**Aluminium-doped crystals: substitution energy and change in volume per atom**

The table lists the substitution energy and change in volume per atom of 12 aluminium-doped crystals. All values were calculated with PET-MAD-S 1.6+D3(BJ) in UPET 0.3.1.

```
crystal      crystal structure                                                                defect  substitution energy (eV)  change in volume (%)
Ga5SbAs4                   R3m                                            Al-doped, cell of 30 atoms                      -0.3                 0.002
GaIn4Sb3As2                 Cm                                            Al-doped, cell of 30 atoms                      -0.2                -1.202
CdHg3Te4                  Pmm2                                            Al-doped, cell of 32 atoms                      -0.8                -0.727
Y2ScGaN4                  R-3m                                            Al-doped, cell of 32 atoms                       1.9                -0.935
CdSnSb2                  I-42d  Al-doped, +0.75% biaxial strain in the (001) plane, cell of 32 atoms                       0.1                -0.305
Sr2HfSnO6                 I4/m                                            Al-doped, cell of 40 atoms                      -1.8                -2.173
C                      diamond                                            Al-doped, cell of 54 atoms                       7.3                 3.487
Y2ScInN4                   R3m                                            Al-doped, cell of 32 atoms                      -1.7                -2.039
Zn3Cd3TeS5                P3m1                                            Al-doped, cell of 36 atoms                       0.3                 0.809
Sn4Se3S5                  P3m1                                            Al-doped, cell of 36 atoms                      -0.7                -1.827
ZnHg2Te3                    C2                                            Al-doped, cell of 24 atoms                      -0.1                -1.794
In4TeSe2S                 P3m1                                            Al-doped, cell of 32 atoms                      -0.2                -1.107
```

There is a positive tendency. Where the change in volume per atom is larger, the substitution energy is mostly higher too. Not every pair fits. For Al-doped CdHg3Te4 the change in volume per atom is -0.727 % and the substitution energy is -0.8 eV. For Al-doped ZnHg2Te3 they are -1.794 % and -0.1 eV. The substitution energy of Al-doped CdHg3Te4 is lower, although its change in volume per atom is larger. Al-doped C has the largest change in volume per atom in the table, 3.487 %. Al-doped Sr2HfSnO6 has the smallest change in volume per atom, -2.173 %.

The defects have no charge, and the pure elements serve as the source and sink of atoms.